### Formation energy, lattice parameter a and maximum atomic spin moment of crystals of space group P4bm that contain oxygen

This entry collects formation energy, lattice parameter a and maximum atomic spin moment of 15 crystals of space group P4bm that contain oxygen. We calculated everything with PBE+U, using VASP. For the mean atomic mass, the formula is all we need, so it isn't a result of the calculations.

\begin{tabular}{lrrrr}
\hline
crystal & formation energy (eV/atom) & a (Å) & mean atomic mass (u) & max. spin moment of an atom (μB) \\
\hline
V2Tl2FeO8 & -1.81 & 9.075 & 53 & 3.7 \\
Ba2CrSn2O8 & -2.30 & 9.059 & 53 & 2.2 \\
Rb2V3O8 & -2.46 & 9.055 & 35 & 1.0 \\
V3In2O8 & -2.09 & 9.053 & 39 & 1.0 \\
V2MnTl2O8 & -1.89 & 8.975 & 53 & 2.8 \\
Na2V3O8 & -2.36 & 8.969 & 25 & 1.0 \\
Ba2VGe2O8 & -2.68 & 8.809 & 46 & 1.0 \\
Cr3Hg2O8 & -1.34 & 8.741 & 53 & 1.3 \\
Sr2CrGe2O8 & -2.47 & 8.659 & 38 & 2.3 \\
Ca2VGe2O8 & -2.58 & 8.573 & 31 & 1.0 \\
Ca2MnGe2O8 & -2.35 & 8.498 & 31 & 2.9 \\
Sr2MnSi2O8 & -2.97 & 8.412 & 32 & 2.9 \\
Ca2VSi2O8 & -3.14 & 8.374 & 24 & 1.0 \\
Na2VP2O8 & -2.61 & 8.352 & 22 & 1.1 \\
Na2MnP2O8 & -2.35 & 8.258 & 22 & 2.8 \\
\hline
\end{tabular}

Roughly speaking, mean atomic mass follows lattice parameter a: a larger lattice parameter a mostly goes with a higher mean atomic mass. Rb2V3O8 and Cr3Hg2O8 don't fit this. The lattice parameter a of Rb2V3O8 is larger (9.055 Å vs. 8.741 Å), but its mean atomic mass of 35 u is lower than the 53 u of Cr3Hg2O8. For V2Tl2FeO8 and V3In2O8 the lattice parameter a is close, 9.075 Å against 9.053 Å. The mean atomic mass is not: 53 u against 39 u.